The values of work function and density of states near the Fermi level below were calculated, not measured. They cover 17 films with (10-11) faces and were obtained with PBEsol in VASP.

| crystal | crystal structure | film | work function (eV) | DOS within 0.2 eV of the Fermi level (states/eV per atom) |
|---|---|---|---|---|
| Mn2Al3B10(10-11) | – | 10 Å, Mn at the surface | 4.7 | 0.3 |
| Ti9N2O7(10-11) | – | 7 Å, N at the surface | 3.8 | 0.5 |
| ZrB2(10-11) | – | 13 Å, Zr at the surface | 4.2 | 0.2 |
| Zr2TaB6(10-11) | – | 13 Å, Ta at the surface | 4.6 | 0.2 |
| Mo10S2O13(10-11) | – | 10 Å, S at the surface | 5.5 | 0.4 |
| TiO(10-11) | P-62m | 4.7 Å | 3.4 | 0.6 |
| AlB2(10-11) | – | 10 Å, Al at the surface | 4.4 | 0.1 |
| Ag(10-11) | R-3m | 4.9 Å | 4.6 | 0.3 |
| Mo2O3(10-11) | – | 10 Å, O at the surface | 4.0 | 0.4 |
| ThCu2(10-11) | – | 10 Å, Cu at the surface | 3.3 | 0.8 |
| Zr3O2(10-11) | – | 12 Å, Zr at the surface | 2.9 | 0.5 |
| Ni(10-11) | hcp | 7.5 Å | 5.1 | 2.0 |
| ZrCo6Si6(10-11) | P6/mmm | 3.7 Å | 4.9 | 1.0 |
| Ag2Pd7(10-11) | – | 11 Å, Ag at the surface | 4.9 | 1.5 |
| Y2C(10-11) | – | 9 Å, Y at the surface | 2.7 | 1.0 |
| Li3Ga2(10-11) | R-3m | 10.9 Å | 3.1 | 0.3 |
| Ti3O2(10-11) | R-3c | 8.4 Å | 2.9 | 0.6 |

Between the work function and the density of states near the Fermi level, this table shows no clear connection. The mean work function is 3.4 eV among the 3 crystals that contain titanium. It is 4.2 eV among the others. Of all entries, Mo10S2O13(10-11) has the largest work function (5.5 eV). Y2C(10-11) has the smallest (2.7 eV).